The band gap on the k-point mesh and maximum atomic spin moment of 16 crystals that contain oxygen were calculated with r2SCAN in VASP 6.6.1 and are listed below. All structures were first relaxed with PBE+U. Zero stands for any gap under 0.1 eV.

```json
[
  {"crystal": "VCd2BiO6", "structure": "Cmc2_1", "gap on the k-point mesh (eV)": 2.55, "max. spin moment of an atom (μB)": 0.00},
  {"crystal": "Mn7BiO12", "structure": "Cm", "gap on the k-point mesh (eV)": 0.00, "max. spin moment of an atom (μB)": 3.93},
  {"crystal": "Ba2GaFeO5", "structure": "Ima2", "gap on the k-point mesh (eV)": 1.47, "max. spin moment of an atom (μB)": 4.01},
  {"crystal": "K2Fe2Sn2O7", "structure": "P-1", "gap on the k-point mesh (eV)": 2.24, "max. spin moment of an atom (μB)": 3.95},
  {"crystal": "LiMnOF3", "structure": "P2_1", "gap on the k-point mesh (eV)": 1.36, "max. spin moment of an atom (μB)": 2.90},
  {"crystal": "V4Bi2O11", "structure": "C2/m", "gap on the k-point mesh (eV)": 0.00, "max. spin moment of an atom (μB)": 1.09},
  {"crystal": "Nb2CrFeO8", "structure": "Imm2", "gap on the k-point mesh (eV)": 0.97, "max. spin moment of an atom (μB)": 4.12},
  {"crystal": "MnCrAgO4", "structure": "Cmcm", "gap on the k-point mesh (eV)": 0.00, "max. spin moment of an atom (μB)": 4.43},
  {"crystal": "Ta4Fe3O13", "structure": "Cm", "gap on the k-point mesh (eV)": 0.00, "max. spin moment of an atom (μB)": 3.56},
  {"crystal": "Ba3Ti2MnO9", "structure": "P6_3/mmc", "gap on the k-point mesh (eV)": 1.76, "max. spin moment of an atom (μB)": 2.87},
  {"crystal": "Ba2NiCu2O5", "structure": "Cmmm", "gap on the k-point mesh (eV)": 0.00, "max. spin moment of an atom (μB)": 1.13},
  {"crystal": "Sr2YFe3O8", "structure": "P4/mmm", "gap on the k-point mesh (eV)": 0.96, "max. spin moment of an atom (μB)": 3.93},
  {"crystal": "Na2Li4V2O7", "structure": "C2", "gap on the k-point mesh (eV)": 0.71, "max. spin moment of an atom (μB)": 0.97},
  {"crystal": "SrCa2Co2O6", "structure": "I4/mmm", "gap on the k-point mesh (eV)": 0.75, "max. spin moment of an atom (μB)": 2.71},
  {"crystal": "Nb2VCoO8", "structure": "Cmm2", "gap on the k-point mesh (eV)": 0.28, "max. spin moment of an atom (μB)": 1.03},
  {"crystal": "CoIr3O6", "structure": "Cmmm", "gap on the k-point mesh (eV)": 0.00, "max. spin moment of an atom (μB)": 2.65}
]
```

In this table, band gap on the k-point mesh and maximum atomic spin moment show no clear relation.

These calculations do not show whether all of these crystals can be made. Some of them exist only on paper.